Computed formation energy, volume per atom and elastic constant C11 for crystals that contain tin

For 16 crystals that contain tin, the formation energy, volume per atom and elastic constant C11 given in the table were obtained from LDA calculations performed with CP2K 2026.2.

| crystal | formation energy (eV/atom) | volume per atom (Å³) | C11 (GPa) |
|---|---|---|---|
| MgSnO3 (R-3) | -2.28 | 11.1 | 307.2 |
| SnSiO4 (F-43m) | -2.11 | 21.5 | 126.9 |
| CdSnO2 (I4mm) | -1.28 | 17.5 | 106.5 |
| TiSnSe4 (P3m1) | -0.70 | 22.8 | 119.1 |
| SnS (rock salt) | -0.48 | 23.1 | 164.7 |
| Sn3SeS5 (P3m1) | -0.46 | 21.9 | 135.9 |
| CsSnAs (P6_3mc) | -0.40 | 33.5 | 53.1 |
| SnSb2Te2Se2 (R3m) | -0.21 | 28.2 | 92.2 |
| Ni2Sn (P6_3/mmc) | -0.09 | 13.0 | 275.2 |
| Si2Ge3Sn (I-4m2) | 0.07 | 22.6 | 152.0 |
| Hg2Sn (antifluorite) | 0.10 | 26.4 | 48.4 |
| Si5Ge3Sn2 (R3m) | 0.11 | 22.5 | 116.0 |
| Si6SnC (R3m) | 0.28 | 18.1 | 197.0 |
| Si2SnC (I-42d) | 0.32 | 16.2 | 210.4 |
| GeSn2C (P-4m2) | 0.69 | 20.6 | 150.8 |
| SnC7 (P-43m) | 1.27 | 7.7 | 592.0 |

The elastic constant C11 is highest for SnC7 (592.0 GPa) and lowest for Hg2Sn (48.4 GPa). Across the table, the elastic constant C11 generally runs opposite to the volume per atom: where the volume per atom is larger, the elastic constant C11 is usually lower. This trend does not hold for every pair, however. Of SnS and CdSnO2, SnS has the larger volume per atom (23.1 Å³ against 17.5 Å³), yet its elastic constant C11 (164.7 GPa) is higher than that of CdSnO2 (106.5 GPa). A mean elastic constant C11 of 287.6 GPa is found for the 4 crystals that contain carbon, against 141.4 GPa for the remaining crystals.